# Point defects in crystals that contain gallium: distance to the site's neighbours and maximum gap near the Fermi level

For 12 point defects in crystals that contain gallium, I calculated the distance to the site's neighbours and maximum gap near the Fermi level with PBE in VASP. The results are in the table below.

| crystal | crystal structure | defect | mean distance to neighbours (Å) | max. gap near the Fermi level (eV) |
|---|---|---|---|---|
| Ga3As2P | P3m1 | Se-doped, cell of 24 atoms | 2.6128 | 0.2 |
| GaIn5P6 | P3m1 | 6.67% Sn | 2.5870 | 0.2 |
| Al2GaSb3 | P3m1 | 12.5% Zn | 2.6544 | 0.3 |
| GaAlAs2 | Cm | Sn-doped, cell of 24 atoms | 2.6678 | 0.5 |
| InGaZnO4 | R3m | 25% F | 2.3832 | 0.9 |
| Al5GaAs6 | Pmm2 | 10% Mg | 2.5902 | 1.2 |
| Sc3GaN4 | Pm | O-doped, cell of 32 atoms | 2.2191 | 1.2 |
| ScAlGaInS6 | R3 | Mg-doped, cell of 40 atoms | 2.5566 | 1.3 |
| AlGa2P3 | P3m1 | Zn-doped, cell of 24 atoms | 2.3773 | 1.5 |
| MgGa2O4 | spinel | Ge-doped, cell of 28 atoms | 2.0392 | 2.6 |
| AlGaO3 | R32 | 8.33% F | 2.2530 | 2.9 |
| GaPO4 | I-4 | As-doped, cell of 30 atoms | 1.7153 | 4.1 |

The maximum gap near the Fermi level and the distance to the site's neighbours tend to move in opposite directions: crystals with a larger maximum gap near the Fermi level mostly show a smaller distance to the site's neighbours. This does not hold for Sn-doped GaAlAs2 and GaIn5P6 with 6.67% Sn. The maximum gap near the Fermi level of Sn-doped GaAlAs2 is larger, at 0.5 eV against 0.2 eV, but its distance to the site's neighbours is larger, at 2.6678 Å against 2.5870 Å. Averaged over the 4 crystals that contain oxygen, the maximum gap near the Fermi level is 2.6 eV. For the remaining crystals it is 0.8 eV.